# Crystals of the Cu3Au type compared by mean nearest-neighbour distance, Fermi velocity and density of states near the Fermi level

The rows hold 14 crystals of the Cu3Au type. Their mean nearest-neighbour distance, Fermi velocity and density of states near the Fermi level are calculated values, obtained with r2SCAN in VASP 6.6.1. Unlike the other values, mean atomic mass is taken directly from the formula.

\begin{tabular}{lrrrr}
\hline
crystal & mean nearest-neighbour distance (Å) & mean Fermi velocity (×10⁵ m/s) & DOS within 0.2 eV of the Fermi level (states/eV per atom) & mean atomic mass (u) \\
\hline
GaAu3 & 2.90 & 10.0 & 0.34 & 165 \\
AgMo3 & 2.81 & 6.8 & 0.56 & 99 \\
PtW3 & 2.80 & 6.6 & 0.68 & 187 \\
MnCu3 & 2.60 & 6.3 & 0.45 & 61 \\
Zn3W & 2.70 & 6.3 & 0.20 & 95 \\
LiPt3 & 2.72 & 5.2 & 0.56 & 148 \\
HfRu3 & 2.77 & 4.9 & 1.04 & 120 \\
VZn3 & 2.68 & 3.8 & 0.46 & 62 \\
Nb3Cu & 2.86 & 3.8 & 1.23 & 86 \\
HfAg3 & 2.97 & 3.6 & 1.05 & 126 \\
Cs3Sr & 5.18 & 3.4 & 1.21 & 122 \\
Fe3Pd & 2.64 & 3.1 & 0.98 & 68 \\
ZrCo3 & 2.63 & 2.7 & 0.99 & 67 \\
TiNi3 & 2.53 & 2.1 & 0.40 & 56 \\
\hline
\end{tabular}

The mean nearest-neighbour distance ranges from 2.53 Å for TiNi3 to 5.18 Å for Cs3Sr. Sort the rows by mean atomic mass, and the mean nearest-neighbour distance mostly rises along with it. PtW3 and Cs3Sr go against this. PtW3 has the higher mean atomic mass (187 u against 122 u) but the smaller mean nearest-neighbour distance (2.80 Å against 5.18 Å). HfRu3 and Cs3Sr match in mean atomic mass (120 u, 122 u) but not in mean nearest-neighbour distance (2.77 Å, 5.18 Å).